For 15 crystals of space group I-4m2 we have calculated the density, formation energy and mean nearest-neighbour distance with HSE06, and the runs were done in VASP 6.6.1. The results are tabulated below. The mean atomic mass is not a calculated result. It follows directly from the formula.

| crystal | mean atomic mass (u) | density (g/cm³) | formation energy (eV/atom) | mean nearest-neighbour distance (Å) |
|---|---|---|---|---|
| Hf2SiGeO8 | 49 | 7.32 | -3.0657 | 1.7502 |
| ZrHfSiGeO8 | 42 | 6.17 | -3.0457 | 1.7528 |
| ZrSiGeSnO8 | 37 | 5.43 | -2.4526 | 1.7547 |
| Zr2SiGeO8 | 34 | 5.03 | -3.0238 | 1.7551 |
| TiSiO4 | 23 | 3.89 | -2.9507 | 1.7913 |
| TaVBi2O8 | 65 | 7.17 | -2.0720 | 1.8783 |
| TiGeO4 | 31 | 4.67 | -2.4549 | 1.8918 |
| Sc3Ga5N8 | 37 | 4.93 | -0.9585 | 1.9866 |
| Be4CdSe3S2 | 45 | 4.19 | -0.9150 | 2.2204 |
| Zn4CdSe3S2 | 67 | 4.90 | -0.8539 | 2.4286 |
| Ga2In3P5 | 64 | 4.52 | -0.3746 | 2.4661 |
| GaInAsP | 73 | 4.96 | -0.3808 | 2.4698 |
| Mg4CdSe3S2 | 51 | 3.36 | -1.3258 | 2.5172 |
| Al4GaSb2As3 | 65 | 4.25 | -0.4585 | 2.5267 |
| KLiZnTe2 | 73 | 4.20 | -0.9884 | 2.9348 |

Of the crystals listed, Ga2In3P5 has the highest formation energy, at -0.3746 eV/atom, whilst Hf2SiGeO8 has the lowest, at -3.0657 eV/atom. There is a general tendency in the table for a higher formation energy to go with a larger mean nearest-neighbour distance, although it does not hold for every pair. Ga2In3P5 goes against this: its formation energy is higher than that of KLiZnTe2 (-0.3746 eV/atom against -0.9884 eV/atom), yet its mean nearest-neighbour distance is smaller (2.4661 Å against 2.9348 Å). Be4CdSe3S2 and Mg4CdSe3S2 are a further exception: Be4CdSe3S2 has the higher formation energy (-0.9150 eV/atom against -1.3258 eV/atom), yet its mean nearest-neighbour distance is smaller, at 2.2204 Å against 2.5172 Å. Mean formation energy: -2.7236 eV/atom for the 7 crystals that contain oxygen, -0.7819 eV/atom for all the others.